The effective electron mass and formation energy of 7 crystals of space group Cmcm are shown below. They were computed with the unnamed code at the rVV10 level.

| crystal | electron mass (mₑ) | formation energy (eV/atom) |
|---|---|---|
| AuC2N3 | 0.3 | 0.34 |
| AgC2N3 | 0.4 | 0.32 |
| CuC2N3 | 0.4 | 0.24 |
| LiC2N3 | 1.1 | −0.19 |
| Pb3SeO6 | 0.7 | −1.09 |
| Pb3TeO6 | 0.7 | −1.10 |
| Pb3SO6 | 0.8 | −1.41 |

LiC2N3 has the largest effective electron mass in the table (1.1 mₑ). The smallest belongs to AuC2N3 (0.3 mₑ). Crystals with a larger effective electron mass mostly have a lower formation energy. LiC2N3 goes against this tendency when set beside Pb3TeO6. Its effective electron mass is larger (1.1 mₑ against 0.7 mₑ). Its formation energy is higher (−0.19 eV/atom against −1.10 eV/atom).